Computed maximum zone-centre phonon frequency without LO shift, formation energy and effective electron mass for crystals that contain copper

Calculations with PBE+D3(BJ), run in VASP 6.6.1, provide the maximum zone-centre phonon frequency without LO shift, formation energy and effective electron mass of the 9 crystals that contain copper below.

```
crystal	structure	max. phonon at Γ, no LO shift (cm⁻¹)	formation energy (eV/atom)	electron mass (mₑ)
AlCuBr4	Cmmm	331.12	-0.8984	0.30
CuAuO4F2	C2	1141.24	-0.4756	0.91
CuBiI2Br2	P2/m	164.07	-0.6254	0.44
CuBiPCl	P3m1	286.57	-0.1876	0.28
AlCuI4	C2/m	281.56	-0.6647	0.59
Cu2ICl	P4mm	203.25	-0.3108	0.25
KCuH2O2	C2	3558.69	-0.9782	0.85
CuAgCl2	P-4m2	244.96	-0.2920	0.29
Cu2WSe2S2	Cmm2	437.20	-0.3344	0.94
```

In most pairs of crystals, the one with the larger effective electron mass also has the higher maximum zone-centre phonon frequency without LO shift. Against the trend, the maximum zone-centre phonon frequency without LO shift of CuBiI2Br2 is lower than that of CuBiPCl, 164.07 cm⁻¹ against 286.57 cm⁻¹, although its effective electron mass is larger, 0.44 mₑ against 0.28 mₑ.